## Crystals that contain indium: calculated band gaps

The table lists the band gaps of 10 crystals that contain indium, calculated at the PW91 level with GPAW 26.7.0. The geometries used here were obtained from an earlier relaxation with PBE. Values of the mean atomic mass follow from the formula of each crystal and are not calculation results. The band gaps reported here, being computed with PW91, are likely to be smaller than measured ones.

| crystal | structure | band gap (eV) | mean atomic mass (u) |
|---|---|---|---|
| AlInNi2 | P4/mmm | 0.00 | 64.8 |
| In3Ag5O4 | C2/m | 0.00 | 79.0 |
| InCuO | P-42m | 0.00 | 64.8 |
| InAg | P4/mmm | 0.00 | 111.3 |
| GaInSbAs | P3m1 | 0.00 | 95.3 |
| AlInCu2O4 | P-3m1 | 0.57 | 41.6 |
| AlGaIn2N4 | I-42m | 0.67 | 47.8 |
| ScAlIn2N4 | P2/m | 0.75 | 44.7 |
| GaInO3 | C2/m | 1.45 | 46.5 |
| LaIn3B4O12 | R32 | 3.24 | 35.9 |

Crystals with a larger band gap tend to have a lower mean atomic mass. This tendency is not without exceptions. Although GaInO3 has the larger band gap (1.45 eV against 0.57 eV for AlInCu2O4), its mean atomic mass of 46.5 u is higher than that of AlInCu2O4, 41.6 u.